The table below lists the Poisson's ratio and longitudinal speed of sound of 10 crystals of space group P-4m2 that contain tellurium, calculated at the PBEsol level with VASP.

| crystal | Poisson's ratio | longitudinal speed of sound (km/s) |
|---|---|---|
| Be2TeS | 0.22 | 5.862 |
| Al3CuP2Te2 | 0.30 | 5.317 |
| Al2TeC | 0.31 | 5.846 |
| ZnCdTe2 | 0.33 | 3.467 |
| MgZnTe2 | 0.33 | 3.704 |
| In3AuSb2Te2 | 0.33 | 3.279 |
| In3AgP2Te2 | 0.34 | 3.826 |
| TlCuTe2 | 0.34 | 3.087 |
| In3AuP2Te2 | 0.34 | 3.698 |
| AgInTe2 | 0.36 | 3.233 |

Of the crystals listed, AgInTe2 has the highest Poisson's ratio (0.36) and Be2TeS the lowest (0.22). Broadly, Poisson's ratio and longitudinal speed of sound move in opposite directions: where the Poisson's ratio is higher, the longitudinal speed of sound is usually lower.

Compare In3AgP2Te2 with ZnCdTe2: Poisson's ratio 0.34 against 0.33, longitudinal speed of sound 3.826 km/s against 3.467 km/s. Here the higher Poisson's ratio comes with a higher longitudinal speed of sound, contrary to the tendency. The 4 crystals that contain indium have a mean Poisson's ratio of 0.34, against 0.30 for the remainder.